I ran PBEsol calculations in GPAW for 15 films with (100) faces that contain carbon. The table gives their ionisation energy, mean nearest-neighbour distance, band gap and surface energy.

| crystal | crystal structure | film | ionisation energy (eV) | mean nearest-neighbour distance (Å) | band gap (eV) | surface energy (J/m²) |
|---|---|---|---|---|---|---|
| RbC2N3(100) | Pbcm | 8.6 Å | 6.265 | 1.486 | 4.52 | 0.17 |
| CsCNO(100) | Pnma | 11.7 Å | 5.832 | 1.669 | 4.40 | 0.10 |
| KC(100) | Immm | 7.0 Å | 3.859 | 2.087 | 2.92 | 0.31 |
| Nb2SeCO2(100) | P2_1 | 5.4 Å | 5.229 | 1.970 | 0.99 | 0.82 |
| Si5C(100) | Imm2 | 3.5 Å | 5.211 | 1.961 | 0.84 | 1.12 |
| Si3Ge2C(100) | Imm2 | 3.6 Å | 5.044 | 1.989 | 0.79 | 0.93 |
| Si5Ge4C(100) | Imm2 | 3.7 Å | 5.063 | 2.144 | 0.69 | 0.92 |
| Si5Ge3C2(100) | Imm2 | 3.5 Å | 5.088 | 2.019 | 0.69 | 0.90 |
| Zr4As4C(100) | I4/mmm | 4.6 Å | 4.353 | 2.412 | 0.56 | 0.69 |
| Si5Ge2C3(100) | C2 | 15.3 Å | 4.715 | 2.014 | 0.38 | 1.77 |
| Sr2Li2TeC(100) | Pmn2_1 | 8.2 Å | 2.509 | 2.415 | 0.27 | 0.46 |
| Si2GeC(100) | Pmn2_1 | 8.1 Å | 4.874 | 1.999 | 0.22 | 0.83 |
| Si4GeC(100) | Imm2 | 3.6 Å | 4.383 | 2.063 | 0.21 | 0.96 |
| Ti2CO2(100) | I-4m2 | 9.8 Å | 4.363 | 1.884 | 0.18 | 1.04 |
| Si3GeC2(100) | Imm2 | 7.8 Å | 5.156 | 1.960 | 0.15 | 1.64 |

The highest ionisation energy belongs to RbC2N3(100), with 6.265 eV. The lowest belongs to Sr2Li2TeC(100), with 2.509 eV. Mean nearest-neighbour distance and ionisation energy mostly move in opposite directions. Where the mean nearest-neighbour distance is larger, the ionisation energy is usually lower. Si5Ge3C2(100) is one case that doesn't fit. Its mean nearest-neighbour distance of 2.019 Å is larger than the 1.884 Å of Ti2CO2(100). Its ionisation energy of 5.088 eV is higher than the 4.363 eV of Ti2CO2(100). Similar mean nearest-neighbour distance doesn't mean similar ionisation energy here. Zr4As4C(100) and Sr2Li2TeC(100) have 2.412 Å and 2.415 Å for the first, and 4.353 eV and 2.509 eV for the second.